Calculated values of lattice parameter a, minimum direct gap, effective electron mass and density for 6 crystals of space group P312 follow. Method: PBE. Program: Quantum ESPRESSO.

| crystal | a (Å) | minimum direct gap (eV) | electron mass (mₑ) | density (g/cm³) |
|---|---|---|---|---|
| SrMoGeO6 | 5.148 | 2.01 | 0.8 | 4.73 |
| LiNiBrO6 | 4.823 | 1.14 | 1.7 | 4.15 |
| BaGaCuF6 | 5.625 | 0.59 | 0.6 | 4.29 |
| BaGaAgF6 | 5.879 | 2.75 | 0.6 | 4.46 |
| BaLiGaF6 | 5.326 | 6.24 | 0.6 | 3.97 |
| BaNaGaF6 | 5.668 | 6.05 | 0.6 | 3.78 |

The largest lattice parameter a belongs to BaGaAgF6, at 5.879 Å. The smallest lattice parameter a belongs to LiNiBrO6, at 4.823 Å. A larger effective electron mass mostly goes with a smaller lattice parameter a in this table.